Point defects in crystals that contain cadmium: maximum gap near the Fermi level and distance to the site's neighbours

For 20 point defects in crystals that contain cadmium, the maximum gap near the Fermi level and distance to the site's neighbours were calculated with r2SCAN, using VASP, and the results are collected in the following table.

```
crystal     crystal structure                      defect  max. gap near the Fermi level (eV)  mean distance to neighbours (Å)
CdGeO3                   R-3c  Sb-doped, cell of 40 atoms                               1.372                           2.0051
MgZn2CdO4                  Pm                     12.5% N                               0.501                           2.0706
Al4CdO7                  C2/c                    6.25% Hg                               2.707                           2.1789
MgZnCdO3               P2_1/m  Cu-doped, cell of 24 atoms                               1.034                           2.2166
Cd2SnO4                  Pbam  Cu-doped, cell of 28 atoms                               0.798                           2.2411
CdCN2                    R-3m                      25% Ga                               1.111                           2.2528
CdS                  wurtzite  Cu-doped, cell of 36 atoms                               1.293                           2.3242
ZnCdO2                    R3m  Cl-doped, cell of 28 atoms                               0.370                           2.5298
Zn2Cd2SeS3                 Pm                    16.7% Sb                               0.721                           2.6163
Cd2HgTe3                 P3m1  Se-doped, cell of 24 atoms                               0.393                           2.7066
Cd2HgSeS2                P3m1  Bi-doped, cell of 24 atoms                               0.635                           2.7556
SrCd2As2                P-3m1  In-doped, cell of 30 atoms                               0.291                           2.7565
Ga4CdSb4Se                R3m  Te-doped, cell of 30 atoms                               0.337                           2.7653
Cd4Te3Se                  R3m  Sb-doped, cell of 32 atoms                               0.819                           2.7778
CdSe                 wurtzite  Ca-doped, cell of 36 atoms                               1.214                           2.8093
CdCl2                       –             8.33% Sb, sheet                               2.975                           2.8422
CdHgTeS                  Pmm2  Bi-doped, cell of 32 atoms                               0.514                           2.8872
CsCdF3       cubic perovskite  Ba-doped, cell of 40 atoms                               4.002                           2.9495
NaCdSb                   Pnma                    12.5% Te                               0.294                           3.2417
K4CdAs2                  R-3m  Ca-doped, cell of 28 atoms                               0.888                           3.6473
```

Ca-doped K4CdAs2 stands at the upper end of the range, with a distance to the site's neighbours of 3.6473 Å, and Sb-doped CdGeO3 at the lower end, with 2.0051 Å. The maximum gap near the Fermi level and the distance to the site's neighbours show no discernible correlation here. Of the crystals in the table, 6 contain oxygen. Their mean distance to the site's neighbours is 2.2070 Å, while that of the remaining crystals is 2.8095 Å.